# Density, bulk modulus and elastic constant C11 of crystals of 5 elements

Here we give the density, bulk modulus and elastic constant C11 for 14 crystals of 5 elements. These are calculated values, obtained with PET-OMat-S in UPET 0.3.1.

| crystal | structure | density (g/cm³) | bulk modulus (GPa) | C11 (GPa) |
|---|---|---|---|---|
| HfTiTa2Nb2C6 | P3m1 | 10.333 | 274.61 | 506 |
| HfTiV2C2N2 | P4/mmm | 7.770 | 265.09 | 468 |
| AlGaCu2Rh2Ru2 | P4mm | 9.793 | 188.94 | 239 |
| VMnCrAlO6 | R3 | 4.576 | 183.89 | 261 |
| Mg2Ni4RhRuC2 | I4/mmm | 7.193 | 182.54 | 264 |
| LiFe3Co3Si2Ge2 | R3m | 6.915 | 157.70 | 284 |
| Sc3Al3In5BN12 | P31m | 5.066 | 146.03 | 246 |
| CdCo2Sb2P6O24 | R-3 | 3.809 | 71.07 | 121 |
| BaSrHf2Pd4Bi4 | R3m | 9.382 | 56.58 | 109 |
| CdCuAgSiSe4 | I-4 | 5.283 | 54.21 | 72 |
| Sn2Pb2TeSe2S | P4/mmm | 6.770 | 46.11 | 73 |
| ZnCuAgSiTe4 | I-4 | 5.550 | 46.03 | 63 |
| Ga4In4BiSb3As4 | R3m | 5.535 | 44.16 | 84 |
| ZnAgAuGeTe4 | I-4 | 6.333 | 42.99 | 58 |

Crystals with a higher bulk modulus tend to have a higher elastic constant C11 as well, though not without exceptions. Compare AlGaCu2Rh2Ru2 and LiFe3Co3Si2Ge2. The bulk modulus of AlGaCu2Rh2Ru2 (188.94 GPa) is higher than that of LiFe3Co3Si2Ge2 (157.70 GPa), but the elastic constant C11 of AlGaCu2Rh2Ru2 (239 GPa) is lower than that of LiFe3Co3Si2Ge2 (284 GPa).